# Computed net spin moment per atom, density and volume per atom of crystals of space group Fd-3m

The table lists the net spin moment per atom, density and volume per atom of 11 crystals of space group Fd-3m, calculated at the PBEsol level with VASP 6.6.1. The mean atomic mass listed in the table is derived from the composition rather than from the calculations.

| crystal | net moment per atom (μB) | density (g/cm³) | volume per atom (Å³) | mean atomic mass (u) |
|---|---|---|---|---|
| CsRe2O6 | 0.22 | 7.4 | 15.04 | 66.81 |
| Cd2Re2O7 | 0.09 | 8.7 | 12.30 | 64.48 |
| RbRe2O6 | 0.23 | 6.8 | 14.93 | 61.54 |
| Co | 1.70 | 8.9 | 10.94 | 58.93 |
| CoNi | 1.11 | 9.4 | 10.35 | 58.81 |
| Zn2Re2O7 | 0.12 | 8.0 | 11.55 | 55.92 |
| Nd2Zr2O7 | 0.55 | 6.5 | 13.53 | 52.99 |
| Ru3O4 | 0.09 | 7.8 | 11.11 | 52.46 |
| Pr2V2O7 | 0.55 | 6.4 | 11.75 | 45.06 |
| Y2Mo2O7 | 0.36 | 6.0 | 12.10 | 43.79 |
| MnS2 | 0.94 | 3.9 | 16.98 | 39.69 |

A higher density is, for the most part, accompanied by a smaller volume per atom. This tendency is not without exceptions. Although CsRe2O6 has the higher density (7.4 g/cm³ against 6.0 g/cm³ for Y2Mo2O7), its volume per atom of 15.04 Å³ is larger than that of Y2Mo2O7, 12.10 Å³. That CsRe2O6 is denser than Y2Mo2O7 while having the larger volume per atom is explained entirely by its heavier atoms. The mean atomic mass is 66.81 u for CsRe2O6 and 43.79 u for Y2Mo2O7. Among the crystals considered, MnS2 has the largest volume per atom (16.98 Å³), while CoNi has the smallest (10.35 Å³).